**Calculated volume per atom and density of crystals of space group Ia-3**

For 11 crystals of space group Ia-3, the volume per atom and density were calculated with MACE-MPA-0, using MACE, and are listed below. The column of mean atomic mass is derived from the formula alone.

| crystal | volume per atom (Å³) | density (g/cm³) | mean atomic mass (u) |
|---|---|---|---|
| Mg3P2 | 21.621 | 2.071 | 27 |
| Be3P2 | 13.172 | 2.244 | 18 |
| Si | 18.407 | 2.534 | 28 |
| C | 5.487 | 3.635 | 12 |
| Zn3P2 | 18.910 | 4.533 | 52 |
| In2S3 | 23.471 | 4.610 | 65 |
| Zn3As2 | 21.377 | 5.375 | 69 |
| Ge | 21.709 | 5.556 | 73 |
| In2Se3 | 27.483 | 5.638 | 93 |
| Cd3As2 | 27.125 | 5.964 | 97 |
| Sn | 32.694 | 6.029 | 119 |

The volume per atom ranges from 5.487 Å³ for C to 32.694 Å³ for Sn. Crystals with a higher mean atomic mass tend to have a larger volume per atom. Zn3P2 and Mg3P2 depart from this tendency. The mean atomic mass of Zn3P2 is higher (52 u against 27 u), but its volume per atom is smaller (18.910 Å³ against 21.621 Å³).